For 9 crystals with the wurtzite structure, I calculated minimum direct gaps with G0W0@PBE in VASP, and the table collects them. The crystal structures had been relaxed with r2SCAN before these calculations. Mean atomic mass in the table comes from the formula, not from the calculations.

| crystal | minimum direct gap (eV) | mean atomic mass (u) |
|---|---|---|
| BN | 10.22 | 12.4 |
| GaP | 2.14 | 50.3 |
| MgO | 5.77 | 20.2 |
| AlN | 5.87 | 20.5 |
| CdSe | 1.22 | 95.7 |
| SiC | 4.98 | 20.0 |
| SiSn | 0.57 | 73.4 |
| CdS | 1.96 | 72.2 |
| AlP | 3.33 | 29.0 |

For SiSn the minimum direct gap is 0.57 eV, the smallest in the set, whereas BN reaches 10.22 eV, the largest. By and large, the minimum direct gap is smaller for crystals whose mean atomic mass is higher. Against the tendency, AlN and SiC stand the other way round in minimum direct gap: AlN has the higher mean atomic mass (20.5 u vs. 20.0 u), but a minimum direct gap of 5.87 eV, which is larger than 4.98 eV.